# Calculated surface energy and mean nearest-neighbour distance of films with (110) faces

Each row gives the calculated surface energy and mean nearest-neighbour distance for one of 9 films with (110) faces. The calculations used CHGNet 0.3.0, run in the chgnet package.

```
crystal	crystal structure	film	surface energy (J/m²)	mean nearest-neighbour distance (Å)
Mo(110)	bcc	11.2 Å	1.931	2.68
Co(110)	fcc	20.0 Å	1.702	2.43
V2ZnAl(110)	P4/mmm	5.5 Å	1.259	2.55
FePd(110)	P4/mmm	7.6 Å	0.879	2.56
InN(110)	zinc blende	7.1 Å	0.717	2.12
CrAu4(110)	I4/m	9.2 Å	0.388	2.75
NaC(110)	I4_1/acd	9.5 Å	0.331	1.90
Sn(110)	fcc	8.4 Å	0.232	3.18
InP(110)	zinc blende	6.3 Å	0.224	2.52
```

Of all entries, Sn(110) has the largest mean nearest-neighbour distance, at 3.18 Å. NaC(110) has the smallest, at 1.90 Å. No clear relation between mean nearest-neighbour distance and surface energy is apparent in this table. With almost equal mean nearest-neighbour distances, 2.55 Å for V2ZnAl(110) and 2.52 Å for InP(110), the two crystals still differ markedly in surface energy: 1.259 J/m² against 0.224 J/m².